The 6 crystals of three elements in the table below were calculated with r2SCAN50 in VASP 6.6.1, and for each we give the mean nearest-neighbour distance, density and band gap.

```
crystal,structure,mean nearest-neighbour distance (Å),density (g/cm³),band gap (eV)
GaBN2,P-4m2,1.69,5.53,7.37
LiTaO3,R3c,1.92,7.69,8.82
KTaO3,cubic perovskite,2.14,7.23,6.80
ZnHg3Te4,P-43m,2.71,7.53,2.59
MgHg3Te4,P-43m,2.79,7.00,2.84
Hg3PbTe4,P-43m,2.86,7.36,2.10
```

Crystals with a larger band gap mostly show a smaller mean nearest-neighbour distance, although not every pair need follow this. Compare LiTaO3 and GaBN2. LiTaO3 has the larger band gap, 8.82 eV against 7.37 eV, yet the mean nearest-neighbour distance of LiTaO3, at 1.92 Å, is larger than the 1.69 Å of GaBN2.